# Table of minimum direct gap, Young's modulus and Debye temperature for crystals of space group R3m that contain oxygen

This table holds calculated minimum direct gap, Young's modulus and Debye temperature for 9 crystals of space group R3m that contain oxygen. The calculations used PBEsol and were run in VASP 6.6.1.

```
crystal   minimum direct gap (eV)  Young's modulus (GPa)  elastic Debye temperature (K)
TlNO3                       2.982                  13.89                            129
RbClO3                      5.130                  24.73                            223
RbBrO3                      3.702                  32.68                            231
RbIO3                       2.417                  44.85                            245
SrZrO2                      0.671                  91.40                            344
HfSnO3                      2.618                 150.95                            367
ScInO3                      2.223                 155.16                            468
Mg3Al2O6                    3.639                 148.45                            634
ScAlO3                      4.435                 251.53                            766
```

In this set, ScAlO3 has the highest Debye temperature and TlNO3 the lowest Debye temperature, with values of 766 K and 129 K. Crystals with a higher Debye temperature mostly have a higher Young's modulus as well. An exception to this is Mg3Al2O6. Its Debye temperature (634 K) is higher than that of HfSnO3 (367 K), yet its Young's modulus (148.45 GPa) is lower than the 150.95 GPa of HfSnO3. Along RbClO3 223 K, RbBrO3 231 K, RbIO3 245 K, where one element moves down its group, the Debye temperature rises step by step. Averaged over the 3 crystals that contain rubidium, the Debye temperature is 233 K. For the rest it is 451 K.